### Table of maximum atomic spin moment and mean nearest-neighbour distance for films with (100) faces

I calculated the maximum atomic spin moment and mean nearest-neighbour distance of 7 films with (100) faces with PBEsol in Quantum ESPRESSO 7.5, and the table below lists the results.

```
crystal         crystal structure    film  max. spin moment of an atom (μB)  mean nearest-neighbour distance (Å)
YMnO3(100)                   Pnma   8.4 Å                               3.1                               1.9620
MgMnGe(100)                P4/nmm   9.6 Å                               2.7                               2.5321
BaFe2S2O(100)                Pmmn   5.8 Å                               2.5                               2.0806
MgCo3O4(100)                 C2/m  14.3 Å                               2.4                               1.9824
SrFePdGe2(100)              I-4m2   6.4 Å                               2.0                               2.5478
VPt3(100)                  I4/mmm   5.8 Å                               1.5                               2.6652
TiVO4(100)                 Pmn2_1   3.7 Å                               0.6                               1.7675
```

In these crystals the maximum atomic spin moment and the mean nearest-neighbour distance look unrelated. I get the smallest mean nearest-neighbour distance for TiVO4(100) (1.7675 Å) and the largest mean nearest-neighbour distance for VPt3(100) (2.6652 Å).